**Crystals that contain germanium, with computed formation energy, volume per atom and density of states near the Fermi level**

For 7 crystals that contain germanium, the formation energy, volume per atom and density of states near the Fermi level were calculated with HSE06, using the unnamed code, and the results are collected in the following table. The mean atomic mass is not a result of the calculations but follows directly from the chemical formula.

```
crystal     structure  formation energy (eV/atom)  volume per atom (Å³)  mean atomic mass (u)  DOS within 0.2 eV of the Fermi level (states/eV per atom)
Ru4SiGe        P4/mmm                       0.064                  14.8                 84.17                                                        0.9
CoGe2        fluorite                       0.049                  14.4                 68.06                                                        0.4
InNi4Ge3        Im-3m                      -0.072                  13.2                 70.94                                                        0.3
CdAu2GeTe4      I-42m                      -0.199                  31.6                136.17                                                        0.0
NiIrGe2        Pmc2_1                      -0.410                  14.3                 99.04                                                        0.2
MnCoPtGe        F-43m                      -0.580                  14.0                 95.40                                                        0.2
HfNiGe         P6_3mc                      -0.819                  15.5                103.27                                                        0.2
```

The density of states near the Fermi level ranges from 0.0 states/eV per atom for CdAu2GeTe4 to 0.9 states/eV per atom for Ru4SiGe. If the crystals are compared pairwise, the one with the higher mean atomic mass mostly has the lower density of states near the Fermi level. The trend does not hold for Ru4SiGe and CoGe2: although Ru4SiGe has the higher mean atomic mass of the two (84.17 u against 68.06 u), its density of states near the Fermi level of 0.9 states/eV per atom is higher than the 0.4 states/eV per atom of CoGe2.